# Volume per atom, Young's modulus and elastic constant C44 across a set of crystals of two elements

The table summarizes PBEsol results from VASP 6.6.1 for the volume per atom, Young's modulus and elastic constant C44 of 12 crystals of two elements.

| crystal | structure | volume per atom (Å³) | Young's modulus (GPa) | C44 (GPa) |
|---|---|---|---|---|
| BN | zinc blende | 5.869 | 873 | 457.5 |
| NiRu | R-3m | 12.026 | 368 | 138.6 |
| TiNi3 | Cu3Au type | 11.260 | 275 | 131.3 |
| Ga3Pt2 | P-3m1 | 16.271 | 123 | 49.2 |
| YHg2 | P6/mmm | 23.099 | 92 | 29.5 |
| GaTe | rock salt | 24.453 | 61 | 16.2 |
| Sr2Bi | I4/mmm | 37.885 | 48 | 17.0 |
| GeS2 | I-42d | 23.347 | 35 | 25.5 |
| CsH | CsCl type | 25.959 | 28 | 7.2 |
| SrI2 | fluorite | 41.208 | 22 | 3.7 |
| Rb3As | P6_3/mmc | 41.836 | 13 | 4.1 |
| Cs3Bi | Fm-3m | 48.556 | 13 | 10.2 |

The largest volume per atom in the table belongs to Cs3Bi (48.556 Å³), and the smallest to BN (5.869 Å³). There is a general trend for the Young's modulus to be lower where the volume per atom is larger. Still, there are departures from the trend, such as NiRu and TiNi3. Here NiRu has the larger volume per atom, at 12.026 Å³ against 11.260 Å³, while its Young's modulus is higher, at 368 GPa against 275 GPa.